For 6 crystals of space group R-3, the volume per atom, band gap and density of states near the Fermi level were calculated with PBEsol. The calculations were performed with VASP, and the results are collected in the table. The band gaps obtained with PBEsol are, as a rule, smaller than the measured ones.

\begin{tabular}{lrrr}
\hline
crystal & volume per atom (Å³) & band gap (eV) & DOS within 0.2 eV of the Fermi level (states/eV per atom) \\
\hline
Li2TaNbSe6 & 21.0 & 0.000 & 0.1 \\
ZnBiF6 & 16.2 & 0.000 & 0.2 \\
Ba2LaIrO6 & 15.4 & 0.000 & 0.4 \\
AlRuBi2O6 & 11.5 & 0.000 & 0.4 \\
Cu2IrReN6 & 10.2 & 0.000 & 0.6 \\
CuGeO3 & 9.8 & 0.000 & 0.8 \\
\hline
\end{tabular}

The volume per atom is largest for Li2TaNbSe6 (21.0 Å³) and smallest for CuGeO3 (9.8 Å³). In general, a larger volume per atom is accompanied by a lower density of states near the Fermi level. The mean volume per atom amounts to 12.2 Å³ for the 3 crystals that contain oxygen and to 15.8 Å³ for all other crystals in the table.